## Crystals that contain caesium: effective electron masses

I run LDA calculations in PySCF 2.15.1 for 12 crystals that contain caesium, and the table shows the resulting effective electron masses. The geometries are those relaxed with PBE, a separate step with another method. The mean atomic mass is taken from the formula, not from the calculations.

| crystal | structure | electron mass (mₑ) | mean atomic mass (u) |
|---|---|---|---|
| Cs4Ag2BiSb | Amm2 | 0.20 | 134.8 |
| Cs3KAg2BiSb | Pm | 0.20 | 123.0 |
| Cs2K2Ag2BiSb | Pm | 0.20 | 111.3 |
| Cs2TeSe2 | Cmc2_1 | 0.54 | 110.3 |
| CsPbBr2Cl | P4/mmm | 0.22 | 107.1 |
| CsK3Ag2BiSb | Pm | 0.20 | 99.6 |
| Cs3La3Si2Br4 | Cc | 0.60 | 99.3 |
| CsPbBrCl2 | P4/mmm | 0.22 | 98.2 |
| Cs3KSe6 | Cm | 0.48 | 91.2 |
| Cs3La3Si2Cl4 | Cc | 0.58 | 84.5 |
| CsKSe3 | Cmc2_1 | 0.57 | 81.8 |
| CsK3Se6 | Cm | 0.56 | 72.4 |

- Crystals with a higher mean atomic mass mostly have a smaller effective electron mass, though not without exception.
- Compare Cs3La3Si2Br4 with CsK3Se6. The mean atomic mass is 99.3 u for Cs3La3Si2Br4 and 72.4 u for CsK3Se6. The effective electron mass is 0.60 mₑ and 0.56 mₑ. So Cs3La3Si2Br4 has the higher mean atomic mass and yet the larger effective electron mass.
- The mean effective electron mass is 0.20 mₑ among the crystals that contain antimony (there are 4) and 0.47 mₑ among the others.
- Cs3La3Si2Br4 has an effective electron mass of 0.60 mₑ and CsPbBrCl2 one of 0.22 mₑ, although their mean atomic mass is almost the same (99.3 u and 98.2 u).